The table below gives the density and mean nearest-neighbour distance of 12 crystals of space group R3m, calculated with r2SCAN+rVV10 in VASP 6.6.1.

```
crystal	density (g/cm³)	mean nearest-neighbour distance (Å)
PbTiO3	8.204	2.0007
HfPbO3	10.220	2.1094
In4GeC2	6.442	2.4024
GaSbAs2	4.922	2.5257
SiSn	4.509	2.5331
InGe2SbS5	4.442	2.5615
TiSe2	5.104	2.5714
SiSn2Pb	6.036	2.6836
InGe2SbSe5	5.702	2.6920
InGe2SbTe5	6.273	2.9028
SnPbTe3	7.163	3.0111
BiSbTe2Se	6.883	3.0189
```

The density does not follow the mean nearest-neighbour distance in any clear way here.